## Crystals of space group C2/c: mean nearest-neighbour distance and formation energy

The table lists the mean nearest-neighbour distance and formation energy of 10 crystals of space group C2/c, all calculated with MACE-MPA-0 in MACE 0.3.16.

```
crystal,mean nearest-neighbour distance (Å),formation energy (eV/atom)
Ag2PbO2,2.1585,-0.6509
ZrTa2C3,2.2389,-0.7642
Li2PbO3,2.1664,-1.5791
Sc2AlN3,2.1403,-1.6270
Al2Ge2O7,1.7576,-2.4318
Li2TaNbO6,1.9999,-2.7078
TiSi2O6,1.6583,-3.0144
ZrSi2O6,1.6774,-3.1369
HfSi2O6,1.6733,-3.2030
Zr3HfO8,2.0727,-3.5375
```

The highest formation energy belongs to Ag2PbO2 (-0.6509 eV/atom) and the lowest to Zr3HfO8 (-3.5375 eV/atom). Crystals with a higher formation energy tend to have a larger mean nearest-neighbour distance as well. One exception is TiSi2O6, which has a higher formation energy than Zr3HfO8 (-3.0144 eV/atom against -3.5375 eV/atom) but a smaller mean nearest-neighbour distance (1.6583 Å against 2.0727 Å). The formation energy falls step by step along TiSi2O6 -3.0144 eV/atom, ZrSi2O6 -3.1369 eV/atom, HfSi2O6 -3.2030 eV/atom, where one element is replaced by the next one down its group.